The density and volume per atom given here for 6 crystals that contain hafnium came from PET-OMat-S calculations run in UPET 0.3.1. The mean atomic mass was worked out from the formula and was not part of the computed results.

```
crystal      structure  density (g/cm³)  volume per atom (Å³)  mean atomic mass (u)
HfTiSi2Ge2          P2            7.322                16.169                  71.3
Zr7HfN8           C2/m            7.985                12.077                  58.1
HfSnO4          I4_1/a            8.624                11.591                  60.2
HfFe5Ge2Sn2         Cm            8.662                16.111                  84.0
HfMoC2          P4/mmm           10.888                11.380                  74.6
HfNbN2            Imma           10.947                11.354                  74.9
```

The highest density in the table belonged to HfNbN2 (10.947 g/cm³), the lowest to HfTiSi2Ge2 (7.322 g/cm³). In most pairs of crystals, the one with the larger volume per atom had the lower density. HfFe5Ge2Sn2 and Zr7HfN8 did not fit this. The volume per atom of HfFe5Ge2Sn2 was larger (16.111 Å³ against 12.077 Å³), but its density, 8.662 g/cm³, was higher than the 7.985 g/cm³ of Zr7HfN8. The higher density of HfFe5Ge2Sn2 comes entirely from the mass of its atoms. Its mean atomic mass is 84.0 u, compared with 58.1 u for Zr7HfN8, and this more than makes up for its larger volume per atom.